Calculated band gaps for crystals of space group R3m

In this example, VASP 6.6.1 and HSE06 were used to calculate the band gaps for 14 crystals of space group R3m, and the results are collected in the table below. These calculations start from structures that had already been relaxed with r2SCAN. Strictly speaking, the mean atomic mass is not a result of these calculations but a value that follows from the formula.

| crystal | mean atomic mass (u) | band gap (eV) |
|---|---|---|
| Sr3VPO8 | 36 | 5.42 |
| Al5B2N7 | 18 | 4.24 |
| Mg3ZnSiSnO8 | 30 | 4.19 |
| ZnS | 49 | 3.43 |
| ZnO | 41 | 2.45 |
| Y3AlInN5 | 48 | 2.03 |
| ZnGaAsS | 61 | 1.94 |
| AlGa2In2P5 | 55 | 1.77 |
| Al3In2As3P2 | 60 | 1.60 |
| Al3B2As3P2 | 39 | 1.29 |
| Al5SbAs3P | 51 | 1.12 |
| ZnInSbTe | 107 | 0.95 |
| MgSnSb2 | 97 | 0.00 |
| ZrPbPI | 114 | 0.00 |

Next, compare mean atomic mass and band gap. In this table, a higher mean atomic mass usually goes along with a smaller band gap. Exceptions do occur, such as ZnS compared with Al3B2As3P2. With 49 u against 39 u, ZnS has the higher mean atomic mass, but its band gap (3.43 eV) is larger than that of Al3B2As3P2 (1.29 eV).